I calculated defect formation energy, gap between filled and empty levels and maximum shift of a host atom for 12 point defects in crystals that contain titanium with PBE, using Quantum ESPRESSO. The results are collected in the table below.

| crystal | crystal structure | defect | defect formation energy (eV) | gap between filled and empty levels (eV) | max. shift of a host atom (Å) |
|---|---|---|---|---|---|
| BaSrTi2O6 | R3m | Sr interstitial, cell of 31 atoms | 4.3 | 0.00 | 1.11 |
| TiSn3S8 | R-3m | Ti interstitial, cell of 25 atoms | −2.4 | 0.00 | 0.56 |
| TiO2 | Pnma | Li interstitial, cell of 25 atoms | −1.1 | 0.00 | 0.34 |
| ZrTiPb2O6 | P4mm | Ti interstitial, cell of 31 atoms | 2.1 | 0.02 | 1.47 |
| Mg2TiGeO6 | R3 | Mg vacancy (site 2 of 2), cell of 39 atoms | 8.5 | 0.11 | 0.20 |
| Zr2HfTiO8 | Cmm2 | O vacancy (site 4 of 4), cell of 23 atoms | 6.4 | 0.30 | 0.19 |
| Li2TiWO6 | R3 | Li-on-Ti antisite, cell of 40 atoms | 9.7 | 0.34 | 0.17 |
| TiSiC2 | P6_3mc | C interstitial, cell of 33 atoms | 1.6 | 0.44 | 0.51 |
| TiPtGe | half-Heusler | Pt vacancy, cell of 23 atoms | 3.2 | 0.63 | 0.20 |
| PbTiO3 | P4mm | O vacancy (2-fold site), +0.5% biaxial strain in the (001) plane, cell of 29 atoms | 4.7 | 0.65 | 0.22 |
| ZrTi2Pb3O9 | Cmm2 | O vacancy (next to 2 Ti), cell of 29 atoms | 4.7 | 0.84 | 0.26 |
| BaTiO3 | Amm2 | O interstitial, cell of 31 atoms | 1.6 | 2.31 | 0.73 |

The largest maximum shift of a host atom in the table belongs to the Ti interstitial in ZrTiPb2O6 (1.47 Å), the smallest to the Li-on-Ti antisite in Li2TiWO6 (0.17 Å). On the whole, a larger maximum shift of a host atom goes with a lower defect formation energy in this table. An exception is the Sr interstitial in BaSrTi2O6: its maximum shift of a host atom (1.11 Å) is larger than that of the Li interstitial in TiO2 (0.34 Å), yet its defect formation energy (4.3 eV) is higher than that of the Li interstitial in TiO2 (−1.1 eV).

All defects are taken as neutral. Their energies refer to atoms exchanged with the pure elements.